### A table of band gaps for crystals that contain silicon

For this table we took 12 crystals that contain silicon and ran GLLB-SC calculations in GPAW to get their band gaps. The geometries came from an earlier relaxation with PBEsol. The mean atomic mass column came from the formulas, not from the calculations.

```json
[
  {"crystal": "MoSi2 (P6_222)", "band gap (eV)": 0.26, "mean atomic mass (u)": 50.7},
  {"crystal": "Si5Ge3 (P3m1)", "band gap (eV)": 0.71, "mean atomic mass (u)": 44.8},
  {"crystal": "Si5Ge (P3m1)", "band gap (eV)": 0.97, "mean atomic mass (u)": 35.5},
  {"crystal": "GeSiC2 (P31m)", "band gap (eV)": 1.39, "mean atomic mass (u)": 31.2},
  {"crystal": "SiSe2 (P6_222)", "band gap (eV)": 2.15, "mean atomic mass (u)": 62.0},
  {"crystal": "HfSi2GeSn2N8 (Cm)", "band gap (eV)": 2.36, "mean atomic mass (u)": 46.9},
  {"crystal": "Hf2SiGe3N8 (Cm)", "band gap (eV)": 2.39, "mean atomic mass (u)": 51.1},
  {"crystal": "Si3SnSe8 (P-4)", "band gap (eV)": 2.83, "mean atomic mass (u)": 69.6},
  {"crystal": "Hf2TiSiO8 (Cmm2)", "band gap (eV)": 4.31, "mean atomic mass (u)": 46.7},
  {"crystal": "Hf2TiSiO8 (I-4m2)", "band gap (eV)": 6.38, "mean atomic mass (u)": 46.7},
  {"crystal": "TiSi2O6 (C222)", "band gap (eV)": 6.81, "mean atomic mass (u)": 22.2},
  {"crystal": "ZrHfSi2O8 (I-4)", "band gap (eV)": 7.60, "mean atomic mass (u)": 37.8}
]
```

Of all the crystals, ZrHfSi2O8 had the largest band gap, 7.60 eV, and MoSi2 had the smallest band gap, 0.26 eV. Between mean atomic mass and band gap we found no clear relation in this table. HfSi2GeSn2N8 had a mean atomic mass of 46.9 u and Hf2TiSiO8 (I-4m2) one of 46.7 u, nearly equal, yet the band gap of HfSi2GeSn2N8 was 2.36 eV and that of Hf2TiSiO8 (I-4m2) was 6.38 eV.